The values in the table are computed ones: the minimum optical phonon frequency, elastic constant C11 and bulk modulus of 13 crystals that contain carbon, from PBEsol runs in VASP 6.6.1.

\begin{tabular}{lrrrr}
\hline
crystal & structure & min. optical phonon at Γ (cm⁻¹) & C11 (GPa) & bulk modulus (GPa) \\
\hline
TaVC2 & P4/mmm & 203.8 & 632.62 & 328.6 \\
Ti3VC4 & Pm-3m & 274.2 & 583.25 & 280.6 \\
Hf4CN2 & I4/mmm & 129.7 & 445.37 & 233.0 \\
Nb2C & CdI2 type & 156.2 & 429.49 & 234.3 \\
ScAl3C3 & P6\_3/mmc & 69.8 & 378.19 & 173.7 \\
Zr2RuC & P6\_3/mmc & 54.9 & 306.34 & 189.1 \\
Hf2AlC & R-3m & 135.3 & 303.95 & 141.1 \\
Si5C3 & P-43m & 240.3 & 277.36 & 165.2 \\
MgScHC & P4/mmm & 178.9 & 248.33 & 120.9 \\
KAgMo2C2 & P-6m2 & 60.3 & 187.26 & 114.0 \\
Si2GeC & P-4m2 & 138.7 & 131.89 & 123.2 \\
SrCN2 & R-3m & 202.9 & 86.06 & 62.6 \\
K2PtC2 & P-3m1 & 54.4 & 40.90 & 43.4 \\
\hline
\end{tabular}

A higher bulk modulus is usually found in the crystals with a higher elastic constant C11, although not in every case. Compare Hf4CN2 with Nb2C. Although Hf4CN2 has a higher elastic constant C11 (445.37 GPa versus 429.49 GPa), its bulk modulus is lower (233.0 GPa versus 234.3 GPa). Sorted from the highest elastic constant C11 to the lowest elastic constant C11, the list starts with TaVC2 at 632.62 GPa and ends with K2PtC2 at 40.90 GPa.